## Computed minimum direct gap and formation energy, crystals that contain arsenic

For 8 crystals that contain arsenic, the minimum direct gap and formation energy below were calculated with PBE in VASP 6.6.1. Unlike the other columns, the mean atomic mass comes from the formula, not from the calculations.

| crystal | structure | mean atomic mass (u) | minimum direct gap (eV) | formation energy (eV/atom) |
|---|---|---|---|---|
| LaAl2AsO6 | R32 | 36.38 | 1.20 | -2.5031 |
| Al6Sb2As3P | Cm | 55.10 | 0.97 | -0.3747 |
| Ga3As2P | P6_3mc | 65.00 | 0.53 | -0.3490 |
| K2PbAs2 | Ibam | 87.05 | 0.52 | -0.2685 |
| AlAuAsBr | R3m | 94.69 | 0.87 | -0.3502 |
| CeAg2As2 | P-3m1 | 101.14 | 0.46 | -0.6022 |
| BaCd2As2 | P-3m1 | 102.40 | 0.21 | -0.6517 |
| Ba2Cd2BiAsF2 | P4mm | 102.67 | 0.48 | -1.7754 |

Of these, K2PbAs2 has the highest formation energy (-0.2685 eV/atom) and LaAl2AsO6 the lowest formation energy (-2.5031 eV/atom). Sorting by formation energy does not sort the crystals by mean atomic mass in any clear way.